**Minimum direct gap and volume per atom for a set of crystals of space group I-42d**

Listed below are the minimum direct gap and volume per atom of 9 crystals of space group I-42d. None of the values is taken from experiment: each was calculated with LDA, with GPAW used for the runs.

```
crystal,minimum direct gap (eV),volume per atom (Å³)
ZnGeAs2,0.23,21.7
AlCuSe2,1.01,20.7
CuBO2,1.17,7.7
SiO2,5.78,14.7
CuBS2,1.61,13.4
CuBSe2,1.34,16.1
GaAlP2,1.46,20.1
InAlN2,1.54,12.4
BeSnAs2,0.79,21.3
```

The minimum direct gap and the volume per atom are seen to move in opposite directions in most cases, so that crystals with a larger minimum direct gap tend to show a smaller volume per atom. Exceptions do occur. For SiO2, a minimum direct gap of 5.78 eV is found together with a volume per atom of 14.7 Å³, and for CuBO2, a minimum direct gap of 1.17 eV together with a volume per atom of 7.7 Å³. Thus SiO2 has the larger minimum direct gap, but its volume per atom is larger. If one element is taken down its group as in CuBO2 1.17 eV, CuBS2 1.61 eV, CuBSe2 1.34 eV, the minimum direct gap is found to go up and down rather than in a single direction. The minimum direct gap ranges from 0.23 eV for ZnGeAs2 to 5.78 eV for SiO2.